**Computed volume per atom and formation energy across crystals of space group Pm**

The values below are volume per atom and formation energy of 10 crystals of space group Pm, computed with PET-MAD-S 1.6 as implemented in UPET.

| crystal | volume per atom (Å³) | formation energy (eV/atom) |
|---|---|---|
| In8Sb3As5 | 30.766 | −0.3047 |
| Ga4Sb2AsP | 24.945 | −0.3230 |
| SiGe2Sn | 24.814 | 0.0523 |
| NaLaZn3CdP4 | 20.432 | −0.6991 |
| InCuAg5Sn | 17.834 | 0.0254 |
| In2CuAg5 | 17.566 | −0.0101 |
| NbAl3Cu3Mo | 14.183 | −0.0440 |
| Si4SnC3 | 13.422 | 0.5855 |
| Al2InSbN4 | 13.386 | −0.5601 |
| ZrSi2N4 | 12.162 | −1.2035 |

The largest volume per atom in the table belongs to In8Sb3As5 (30.766 Å³), the smallest to ZrSi2N4 (12.162 Å³). In this table, volume per atom and formation energy show no clear relation.

Si4SnC3 and Al2InSbN4 have nearly the same volume per atom, 13.422 Å³ and 13.386 Å³, but clearly different formation energy: 0.5855 eV/atom against −0.5601 eV/atom. The mean volume per atom is 23.032 Å³ among the 3 crystals that contain antimony and 17.202 Å³ among the others.